Calculated values of density and mean nearest-neighbour distance for 10 crystals of space group R-3 that contain gold follow. All runs used r2SCAN in the unnamed plane-wave code.

```
crystal,density (g/cm³),mean nearest-neighbour distance (Å)
Y3Au4,11.20,2.90
Ni5AuSn6,9.30,2.55
CuAg4AuSn6,8.71,2.75
Hf3Au4,16.42,2.78
LiAuF6,5.44,1.92
CuAg3Au2Sn6,9.20,2.74
Th3Au4,14.26,3.02
Zr3Au4,12.86,2.80
CuAu5Sn6,10.93,2.75
La3Au4,11.10,3.03
```

The density is highest for Hf3Au4 (16.42 g/cm³) and lowest for LiAuF6 (5.44 g/cm³). Density and mean nearest-neighbour distance mostly rise together here. Compare Hf3Au4 and La3Au4: the density is 16.42 g/cm³ against 11.10 g/cm³, the mean nearest-neighbour distance 2.78 Å against 3.03 Å, so Hf3Au4 combines a higher density with a mean nearest-neighbour distance that is smaller.